For 9 crystals that contain cadmium, the density, volume per atom and minimum direct gap were calculated with WC using Quantum ESPRESSO 7.5, and the table gives the results.

<table>
<tr><th>crystal</th><th>density (g/cm³)</th><th>volume per atom (Å³)</th><th>minimum direct gap (eV)</th></tr>
<tr><td>CdTe (wurtzite)</td><td>5.785</td><td>34.447</td><td>0.7</td></tr>
<tr><td>ZnCdTe2 (P3m1)</td><td>5.773</td><td>31.138</td><td>0.7</td></tr>
<tr><td>ZnCdTe2 (Pmn2_1)</td><td>5.779</td><td>31.103</td><td>0.8</td></tr>
<tr><td>ZnCdSeS (P3m1)</td><td>5.119</td><td>23.422</td><td>0.6</td></tr>
<tr><td>CdZnS2 (Pmn2_1)</td><td>4.598</td><td>21.841</td><td>1.3</td></tr>
<tr><td>LiCdP (half-Heusler)</td><td>4.503</td><td>18.480</td><td>0.6</td></tr>
<tr><td>KCdF3 (cubic perovskite)</td><td>4.066</td><td>17.032</td><td>4.7</td></tr>
<tr><td>Zn3CdO4 (Amm2)</td><td>5.771</td><td>13.400</td><td>0.2</td></tr>
<tr><td>MgAl4CdO8 (F-43m)</td><td>4.375</td><td>10.103</td><td>3.5</td></tr>
</table>

Of all entries, CdTe reaches the largest volume per atom (34.447 Å³) and MgAl4CdO8 the smallest (10.103 Å³). Where the density is higher, the volume per atom is usually larger too. The tendency fails for Zn3CdO4 and CdZnS2. Although Zn3CdO4 has the higher density, 5.771 g/cm³ against 4.598 g/cm³, its volume per atom of 13.400 Å³ is smaller than the 21.841 Å³ of CdZnS2. The relation is simple: density is mean atomic mass over volume per atom. Masses in u and volumes in Å³ give g/cm³ after multiplying by 1.6605. For the rest of the table the mean volume per atom is 17.380 Å³, compared with 32.229 Å³ for the 3 crystals that contain tellurium. With almost equal densities of 5.779 g/cm³ and 5.771 g/cm³, the crystals ZnCdTe2 (Pmn2_1) and Zn3CdO4 still differ in volume per atom, at 31.103 Å³ and 13.400 Å³.